This table holds calculated gap between filled and empty levels, change in volume per atom and distance to the site's neighbours for 20 point defects in crystals that contain oxygen. The method is r2SCAN, the program VASP 6.6.1.

| crystal | crystal structure | defect | gap between filled and empty levels (eV) | change in volume (%) | mean distance to neighbours (Å) |
|---|---|---|---|---|---|
| SiO2 | P3_221 | Bi-doped, cell of 27 atoms | 0.94 | 7.73 | 2.09 |
| SiGe3O8 | P2 | In-doped, cell of 24 atoms | 0.07 | 5.30 | 2.10 |
| AlAgO2 | P6_3/mmc | 6.25% S | 1.87 | 4.19 | 2.25 |
| Zn2Al3GaO8 | R-3m | In-doped, cell of 28 atoms | 0.00 | 3.91 | 2.09 |
| MgO | rock salt | Au-doped, cell of 32 atoms | 0.86 | 3.83 | 2.26 |
| ScInCu2O4 | P-3m1 | Cl-doped, cell of 32 atoms | 0.00 | 3.14 | 2.25 |
| GeSnO4 | I-4m2 | Bi-doped, cell of 30 atoms | 0.00 | 3.07 | 2.17 |
| GaHO2 | Pmn2_1 | Ge-doped, cell of 32 atoms | 0.00 | 2.58 | 2.08 |
| Rb2Al2As2O7 | Imm2 | 14.3% N | 1.45 | 2.46 | 1.84 |
| ZrHfO4 | Pban | Y-doped, cell of 24 atoms | 0.00 | 2.29 | 2.28 |
| In2O3 | R-3c | 25% Cd | 0.00 | 2.09 | 2.28 |
| Ca4As2O | I4/mmm | 10% Sn | 0.12 | 1.60 | 3.25 |
| HfSnO4 | Pmn2_1 | 12.5% N | 1.22 | 1.58 | 2.15 |
| TiO2 | P4_2/mnm | 25% Pd | 0.60 | 0.86 | 2.00 |
| MgZn4O5 | R3m | 8.33% Ga | 0.00 | 0.81 | 1.89 |
| NiCO3 | R-3c | Zn-doped, cell of 40 atoms | 2.88 | 0.71 | 2.10 |
| ZnO | zinc blende | 6.25% H | 0.00 | 0.42 | 2.02 |
| Mg3ZnO4 | C2/m | Cu-doped, cell of 32 atoms | 0.69 | -0.16 | 2.13 |
| NaCNO | R3m | 12.5% Mg | 0.00 | -0.20 | 2.15 |
| WSnO4 | P2_13 | Al-doped, cell of 24 atoms | 1.67 | -1.11 | 1.81 |

In this table, gap between filled and empty levels and distance to the site's neighbours show no clear relation.